Table of distance to the site's neighbours and change in volume per atom for point defects in crystals that contain yttrium

These are calculated values, not measured ones: distance to the site's neighbours and change in volume per atom for 12 point defects in crystals that contain yttrium, computed with r2SCAN using VASP.

```
crystal    crystal structure                      defect  mean distance to neighbours (Å)  change in volume (%)
Cs2NaYF6               Fm-3m                     16.7% S                           2.7180                  13.6
Ba2YCu3O8             P4/mmm                     6.25% S                           2.1575                   5.1
Y3C2I                  P-3m1   P-doped, cell of 24 atoms                           2.7129                   2.7
YCuO2                   R-3m   S-doped, cell of 52 atoms                           2.0127                   1.6
YSc4N5                  C2/m                       10% C                           2.3426                   1.2
LuYTa2O8                  C2                     12.5% F                           2.1226                   0.9
YSc2N3                  C2/c                     5.56% C                           2.3526                   0.6
YScAl2N4                P2/m  Sn-doped, cell of 32 atoms                           2.2393                   0.1
LaY3O6                  P3m1  Lu-doped, cell of 40 atoms                           2.1898                  −0.3
YOs2                P6_3/mmc                      25% Sc                           3.1271                  −1.8
YScInN3                 P3m1  Ga-doped, cell of 24 atoms                           2.2689                  −2.0
YC2                   I4/mmm  Hf-doped, cell of 24 atoms                           2.5076                  −3.2
```

Cs2NaYF6 with 16.7% S has the largest change in volume per atom in the table at 13.6 %, and Hf-doped YC2 the smallest change in volume per atom at −3.2 %. There is no clear trend between the change in volume per atom and the distance to the site's neighbours here.